# Density, volume per atom and minimum optical phonon frequency of crystals that contain silicon

The table lists 8 crystals that contain silicon with their density, volume per atom and minimum optical phonon frequency. We calculate all values with vdW-DF-cx in SIESTA.

```
crystal                density (g/cm³)  volume per atom (Å³)  min. optical phonon at Γ (cm⁻¹)
MgIr2Si (Heusler)                13.41                13.518                           156.22
HfPtSi (half-Heusler)            11.96                18.594                           185.85
HfSiSe (P4/nmm)                   8.73                18.113                            97.78
SiPbAs2 (I-42d)                   6.38                25.040                            43.89
SiSnAs2 (I-42d)                   5.09                24.208                            41.42
Si7Sn (P-4m2)                     2.95                22.212                            67.13
Si7Ge (P-4m2)                     2.67                20.953                            96.48
CaSiF6 (Fm-3m)                    2.42                15.599                           -88.73
```

The density of MgIr2Si is 13.41 g/cm³. This is the highest value here. The lowest value belongs to CaSiF6, at 2.42 g/cm³. The table shows a trend. The density is usually higher in crystals whose minimum optical phonon frequency is higher. SiPbAs2 has a minimum optical phonon frequency of 43.89 cm⁻¹ and a density of 6.38 g/cm³. Si7Ge has a higher minimum optical phonon frequency, 96.48 cm⁻¹. Its density, 2.67 g/cm³, is nonetheless lower. This pair goes against the trend. HfSiSe and Si7Ge have nearly the same minimum optical phonon frequency, 97.78 cm⁻¹ and 96.48 cm⁻¹. Their density differs clearly: 8.73 g/cm³ against 2.67 g/cm³.

Negative phonon frequencies in the table signal imaginary modes. An imaginary mode shows that this form of the structure is not stable.